The table lists the elastic constant C11, estimated Vickers hardness and transverse speed of sound of 14 crystals with the wurtzite structure, calculated with MACE-MPA-0 in MACE.

| crystal | C11 (GPa) | estimated Vickers hardness (GPa) | transverse speed of sound (km/s) |
|---|---|---|---|
| InSb | 63.9 | 3 | 1.8 |
| AlSb | 85.8 | 4 | 2.4 |
| GaSb | 86.0 | 4 | 2.2 |
| InP | 105.4 | 4 | 2.5 |
| GaAs | 110.8 | 5 | 2.5 |
| AlAs | 132.6 | 5 | 3.1 |
| GaP | 134.2 | 6 | 3.3 |
| SiGe | 139.2 | 7 | 3.5 |
| AlP | 152.6 | 6 | 4.3 |
| InN | 189.4 | 8 | 2.8 |
| BP | 298.3 | 15 | 5.9 |
| GaN | 309.8 | 15 | 4.1 |
| AlN | 360.6 | 16 | 5.8 |
| BN | 864.2 | 48 | 9.5 |

Of all entries, BN has the highest elastic constant C11 (864.2 GPa) and InSb the lowest elastic constant C11 (63.9 GPa). There is a tendency for the estimated Vickers hardness to be higher when the elastic constant C11 is higher. The tendency does not hold for AlP and SiGe. Although AlP has a higher elastic constant C11 (152.6 GPa against 139.2 GPa), its estimated Vickers hardness of 6 GPa is lower than the 7 GPa of SiGe.